**Calculated band gaps of crystals that contain boron**

Listed below are 9 crystals that contain boron with their band gaps. The values were calculated in VASP 6.6.1 at the HSE06 level. Before these calculations, all structures had been relaxed with PBEsol. Unlike the other columns, the mean atomic mass followed directly from the chemical formula.

```
crystal,structure,mean atomic mass (u),band gap (eV)
InBSbAs,Pmm2,80.58,0.000
BSbP2,P3m1,48.63,0.000
Al2BAs3,I-4m2,48.26,1.502
AlB3As4,P-43m,44.89,1.514
AlIn2BN4,Pm,40.43,1.589
Ba3Sn2B6O16,P-1,35.94,4.693
B2AsN,P-4m2,27.64,0.626
Al4GaBN6,P3m1,22.71,4.794
ScAl4BN6,P3m1,20.64,3.614
```

Of the crystals in the table, 4 contain arsenic. Their band gap averaged 0.910 eV, whereas the others averaged 2.938 eV. Where the band gap was larger, the mean atomic mass was usually lower. The tendency did not hold for AlB3As4 and B2AsN. AlB3As4 had a band gap of 1.514 eV and a mean atomic mass of 44.89 u, while B2AsN had 0.626 eV and 27.64 u, so the larger band gap came with the higher mean atomic mass.

Whether every crystal listed can actually be made was not shown by these calculations. Some exist only on paper.